Band gaps of crystals that contain aluminium

Listed below are the band gaps of 13 crystals that contain aluminium, as calculated with G0W0@PBE in VASP. The geometries come from an earlier relaxation with r2SCAN. Unlike the other columns, the mean atomic mass was not calculated but taken from the formula.

```
crystal,structure,mean atomic mass (u),band gap (eV)
Al3W,I4/mmm,66.2,0.0
AlPO4,I-4,20.3,9.1
YAlO3,R32,32.8,6.1
HfAlGaMoO8,Cm,41.6,3.5
AlGaIn2N4,Pm,47.8,1.4
AlGaAsP,I2_12_12_1,50.7,1.9
GaAlP2,P-4m2,39.7,2.1
YAlAs2,P3m1,66.4,1.5
CaHfAl2O6,R32,36.9,5.7
YAl5N6,P-3m1,25.7,1.2
GaAlSb2,R3m,85.1,0.9
ScAlO3,R3c,24.0,7.2
SrTiAl2O6,R32,28.5,3.4
```

The largest band gap in the table belongs to AlPO4, at 9.1 eV, and the smallest to Al3W, at 0.0 eV. A higher mean atomic mass usually comes with a smaller band gap in this table, with some exceptions. One exception is HfAlGaMoO8: its mean atomic mass is higher than that of YAl5N6 (41.6 u against 25.7 u), yet its band gap is larger, at 3.5 eV against 1.2 eV. Of the entries, 6 contain oxygen. Their mean band gap is 5.8 eV, while the remaining crystals average 1.3 eV.